Below are effective hole mass and band gap of 9 sheets that contain sulfur. They come from LDA calculations run in GPAW. The crystal structures were relaxed beforehand with r2SCAN+D3(BJ).

| crystal | form | hole mass (mₑ) | band gap (eV) |
|---|---|---|---|
| ZrSeS | single layer | 0.20 | 0.68 |
| Ga4TeSeS2 | 2 layers | 0.20 | 0.92 |
| Sn4Se7S | 2 layers | 0.32 | 0.66 |
| Sn2SeS3 | 3 layers | 0.44 | 0.84 |
| MoS2 | 5 layers | 0.70 | 0.94 |
| WS2 | 3 layers | 0.73 | 1.21 |
| GaInS2 | 3 layers | 3.42 | 0.93 |
| InS | 3 layers | 3.89 | 1.04 |
| GaS | 2 layers | 3.95 | 1.99 |

A similar effective hole mass does not mean a similar band gap. InS and GaS have 3.89 mₑ and 3.95 mₑ, but 1.04 eV and 1.99 eV. Where the effective hole mass is larger, the band gap is usually larger too.

One exception involves Sn4Se7S and Ga4TeSeS2. Of the two, Sn4Se7S has the larger effective hole mass, 0.32 mₑ to 0.20 mₑ. Its band gap, at 0.66 eV, is smaller than the 0.92 eV of Ga4TeSeS2. The mean effective hole mass is 0.29 mₑ among the 4 crystals that contain selenium. It is 2.54 mₑ among the others.